The table below lists volume per atom and formation energy for 12 crystals that contain aluminium, all calculated at the PBEsol level with VASP 6.6.1.

```
crystal     structure  volume per atom (Å³)  formation energy (eV/atom)
Al4CoNi2Rh       Pmmm                 12.02                       −0.75
ScAlBi2O6         R3m                 12.63                       −2.31
Al4NiIrRu2       Pmm2                 12.91                       −0.77
MnAl2Mo3         P4mm                 14.27                       −0.15
AlPO4          P6_422                 14.38                       −2.72
Al8Cu3Ru         C222                 14.78                       −0.24
AlGa3SbPN2         Cm                 17.25                       −0.19
Al2GaInP4        P3m1                 21.53                       −0.41
Al7SbAs2P4         Cm                 22.24                       −0.44
Al2Ga4As5P         Cm                 22.33                       −0.37
Ga3AlAs4           Pm                 22.73                       −0.33
Cs2LiAlI6      P4/mmm                 38.24                       −1.25
```

At 38.24 Å³, the volume per atom of Cs2LiAlI6 is the largest in the set, while Al4CoNi2Rh comes lowest with 12.02 Å³. No clear connection between volume per atom and formation energy appears in these results. With almost equal volumes per atom, 14.27 Å³ for MnAl2Mo3 and 14.38 Å³ for AlPO4, the two still differ in formation energy: −0.15 eV/atom against −2.72 eV/atom.